### Crystals of three elements compared by band gaps

Listed are 16 crystals of three elements together with their band gaps. The values were calculated in VASP with mBJ. The calculations start from structures that had already been relaxed at the HSE06 level. Unlike the other columns, the mean atomic mass is obtained from the formula alone and not from the calculations.

| crystal | structure | band gap (eV) | mean atomic mass (u) |
|---|---|---|---|
| Na3AsSe4 | I-43m | 1.57 | 57.5 |
| AlAgSe2 | R-3m | 1.89 | 73.2 |
| GePb3O4 | I4mm | 1.92 | 94.8 |
| AlCuO2 | R-3m | 2.15 | 30.6 |
| ZnAl2Se4 | I-42m | 3.05 | 62.2 |
| Ge2Bi2O7 | Fd-3m | 3.64 | 61.4 |
| SrZnO2 | Cmcm | 3.88 | 46.2 |
| YIn3O6 | R3 | 3.93 | 52.9 |
| Sn2Bi2O7 | Fd-3m | 3.97 | 69.8 |
| BaSr3O4 | Pm-3m | 4.09 | 58.0 |
| ScNbO4 | I4_1/a | 4.26 | 33.6 |
| SrSiO3 | cubic perovskite | 4.28 | 32.7 |
| Mg6SeS5 | P-62m | 4.34 | 32.1 |
| LiScO2 | R-3m | 5.61 | 21.0 |
| ZrSiO4 | F-43m | 6.52 | 30.6 |
| Na2CO3 | P6_3/mmc | 7.59 | 17.7 |

The largest band gap in the table belongs to Na2CO3 (7.59 eV), the smallest to Na3AsSe4 (1.57 eV). Taken as a whole, the data suggest that a higher mean atomic mass is usually accompanied by a smaller band gap. One departure from this pattern concerns BaSr3O4 and AlCuO2. The mean atomic mass of BaSr3O4 is higher (58.0 u against 30.6 u), while its band gap is larger (4.09 eV against 2.15 eV). For Na3AsSe4 and BaSr3O4 the mean atomic mass is nearly identical (57.5 u and 58.0 u), while the band gap differs noticeably (1.57 eV and 4.09 eV).